**Calculated net spin moment per atom and formation energy of crystals of space group Pm that contain arsenic**

The following values of the net spin moment per atom and formation energy refer to 13 crystals of space group Pm that contain arsenic and were obtained from PBE calculations performed with VASP.

| crystal | net moment per atom (μB) | formation energy (eV/atom) |
|---|---|---|
| Cr3SbAs2 | 1.255 | -0.047 |
| Mn2CoRhAs2 | 1.058 | -0.288 |
| Fe3Co3AsP2 | 0.698 | -0.398 |
| Fe3Rh3AsP2 | 0.694 | -0.421 |
| Fe3Ir3AsP2 | 0.684 | -0.220 |
| TaCr7Co4As12 | 0.635 | -0.206 |
| MnCr11AsP6 | 0.567 | -0.344 |
| Fe3Ni3AsP2 | 0.400 | -0.389 |
| Cr8Co4AsP11 | 0.256 | -0.518 |
| Mn3NiSb3As5 | 0.188 | -0.112 |
| Lu2Cr3Cu9As7 | 0.157 | -0.247 |
| Fe3NiSb3As5 | 0.081 | -0.152 |
| VFe2As3 | 0.079 | -0.277 |

The largest net spin moment per atom in the table belongs to Cr3SbAs2 (1.255 μB), the smallest to VFe2As3 (0.079 μB). For this set of crystals, knowing the formation energy gives little indication of the net spin moment per atom. Going down the group in the series Fe3Co3AsP2 0.698 μB, Fe3Rh3AsP2 0.694 μB, Fe3Ir3AsP2 0.684 μB, the net spin moment per atom falls at each step.

These results do not indicate whether every crystal listed can be prepared. Some of them have not been made and exist only in calculations.